## Distance to the site's neighbours, change in volume per atom and substitution energy of silicon-doped crystals

This table gives distance to the site's neighbours, change in volume per atom and substitution energy for 11 silicon-doped crystals. Calculations done in VASP 6.6.1 at the LDA level.

<table>
<tr><th>crystal</th><th>crystal structure</th><th>defect</th><th>mean distance to neighbours (Å)</th><th>change in volume (%)</th><th>substitution energy (eV)</th></tr>
<tr><td>GaInN2</td><td>P3m1</td><td>Si-doped, +0.75% biaxial strain in the (0001) plane, cell of 36 atoms</td><td>2.3431</td><td>2.7</td><td>5.1</td></tr>
<tr><td>Al2CdS4</td><td>I-4</td><td>Si-doped, cell of 35 atoms</td><td>2.1393</td><td>0.9</td><td>3.0</td></tr>
<tr><td>YSc2AlN4</td><td>P2/m</td><td>Si-doped, cell of 32 atoms</td><td>2.0793</td><td>−0.8</td><td>1.9</td></tr>
<tr><td>BeSnAs2</td><td>R3m</td><td>Si-doped, cell of 28 atoms</td><td>2.3533</td><td>−0.3</td><td>1.7</td></tr>
<tr><td>CeOs4P12</td><td>Im-3</td><td>Si-doped, cell of 34 atoms</td><td>2.3666</td><td>0.3</td><td>1.1</td></tr>
<tr><td>Ga3As2N</td><td>P3m1</td><td>Si-doped, cell of 24 atoms</td><td>2.3175</td><td>−0.6</td><td>1.0</td></tr>
<tr><td>AlInAsP</td><td>R3m</td><td>Si-doped, cell of 28 atoms</td><td>2.3341</td><td>−2.4</td><td>0.7</td></tr>
<tr><td>GaAlN2</td><td>P3m1</td><td>Si-doped, cell of 36 atoms</td><td>1.7686</td><td>0.1</td><td>0.7</td></tr>
<tr><td>Ga3InO6</td><td>R3</td><td>Si-doped, cell of 40 atoms</td><td>1.8380</td><td>0.0</td><td>−0.4</td></tr>
<tr><td>AlRu</td><td>CsCl type</td><td>Si-doped, cell of 32 atoms</td><td>2.5080</td><td>−0.5</td><td>−0.6</td></tr>
<tr><td>TiAlRu2</td><td>Heusler</td><td>Si-doped, cell of 32 atoms</td><td>2.5549</td><td>−0.5</td><td>−0.7</td></tr>
</table>

Si-doped TiAlRu2 has the largest distance to the site's neighbours in the table, 2.5549 Å. Si-doped GaAlN2 has the smallest, 1.7686 Å. Checked substitution energy against distance to the site's neighbours. No clear relation in this set. 4 crystals contain gallium. Their mean distance to the site's neighbours is 2.0668 Å. The others average 2.3336 Å. Defects: neutral. Energies: atoms exchanged with the pure elements.